Lattice parameter a, effective electron mass and formation energy across crystals of space group Pm that contain oxygen

This section reports the lattice parameter a, effective electron mass and formation energy of 6 crystals of space group Pm that contain oxygen. The values were computed at the SCAN level using VASP 6.6.1.

```
crystal    a (Å)  electron mass (mₑ)  formation energy (eV/atom)
Hf2WMoO10  6.417               0.970                      -2.783
Ge2SeSO6   4.611               0.739                      -1.085
Pb2SeSO6   4.504               0.580                      -1.338
Sr2SeSO6   4.448               0.942                      -2.300
MgZn2CdO4  5.632               0.224                      -1.807
HfMoO5     6.442               1.001                      -2.741
```

The effective electron mass ranges from 0.224 mₑ for MgZn2CdO4 to 1.001 mₑ for HfMoO5. The table shows a tendency for the formation energy to decrease as the effective electron mass increases. The tendency does not hold for Ge2SeSO6 and MgZn2CdO4. Of the two, Ge2SeSO6 has the larger effective electron mass, at 0.739 mₑ compared with 0.224 mₑ. Its formation energy, however, is higher: -1.085 eV/atom compared with -1.807 eV/atom.